# Calculated mean nearest-neighbour distances of crystals of two elements

Calculated with r2SCAN in GPAW, the mean nearest-neighbour distances of 15 crystals of two elements are collected in the table below. Unlike the other columns, the mean atomic mass is taken from the formula rather than calculated.

| crystal | mean nearest-neighbour distance (Å) | mean atomic mass (u) |
|---|---|---|
| NaC (Immm) | 1.9255 | 18 |
| TaN (wurtzite) | 1.9643 | 97 |
| Be2B (antifluorite) | 1.9862 | 10 |
| VN (WC type) | 2.0597 | 32 |
| NbS (zinc blende) | 2.3701 | 62 |
| SiGe (Imm2) | 2.3935 | 50 |
| Ga4Cu (Im-3m) | 2.4430 | 68 |
| Cu12W (Im-3) | 2.5054 | 73 |
| TiFe (CsCl type) | 2.5491 | 52 |
| Al2Ir (P4/mmm) | 2.5519 | 82 |
| Ge2Sn (P3m1) | 2.5520 | 88 |
| Cu3Te2 (P4mm) | 2.6228 | 89 |
| TaV (CsCl type) | 2.7419 | 116 |
| HgTe (wurtzite) | 2.8483 | 164 |
| ZrGa3 (Cu3Au type) | 2.8890 | 75 |

Mean atomic mass and mean nearest-neighbour distance tend to rise together here, with some exceptions. Compare TaN with TiFe. The mean atomic mass of TaN is higher (97 u against 52 u), yet its mean nearest-neighbour distance (1.9643 Å) is smaller than that of TiFe (2.5491 Å).